Overview of crystals of space group P3m1 with calculated density, elastic constant C13 and bulk modulus

The table lists the density, elastic constant C13 and bulk modulus of 12 crystals of space group P3m1, calculated with PET-OMAD-S in UPET. We take the mean atomic mass from the formula, not from the calculations.

```
crystal      density (g/cm³)  mean atomic mass (u)  C13 (GPa)  bulk modulus (GPa)
MgCd5Te3Se3             5.40                 100.5      30.44               43.74
HfMoC                  11.51                  95.5     124.84              204.07
GaIn2As2P               5.22                  80.0      33.58               59.53
AlTlPt4P3I3             9.69                 123.8      38.53               59.79
Ti2WMoSe2S2             8.26                  74.7     124.96              165.79
ScAl2Ga3N6              4.71                  32.7      99.77              176.61
TaNbSi                  9.68                 100.6     145.02              166.62
MgSnPbSe3               6.49                  97.9      43.28               52.79
ZnCd2TeSe2              5.68                  96.0      33.56               50.17
Mg2CuAsP                4.00                  43.6      45.45               65.76
Ge7C                    5.42                  65.1      39.94               75.37
Hf5TaCN5               14.08                  96.3     193.91              261.46
```

Hf5TaCN5 has the highest bulk modulus in the table, at 261.46 GPa, and MgCd5Te3Se3 the lowest, at 43.74 GPa. In general, the bulk modulus rises with the elastic constant C13, although not in every case. Counter to this tendency, the bulk modulus of Ti2WMoSe2S2 (165.79 GPa) is lower than that of ScAl2Ga3N6 (176.61 GPa), even though the elastic constant C13 of Ti2WMoSe2S2 is higher (124.96 GPa vs 99.77 GPa). Another exception involves TaNbSi and HfMoC. The elastic constant C13 of TaNbSi is higher than that of HfMoC, at 145.02 GPa versus 124.84 GPa, but its bulk modulus of 166.62 GPa is lower than the 204.07 GPa of HfMoC. Averaged over the 3 crystals that contain carbon, the bulk modulus is 180.30 GPa, compared with 93.42 GPa for the rest.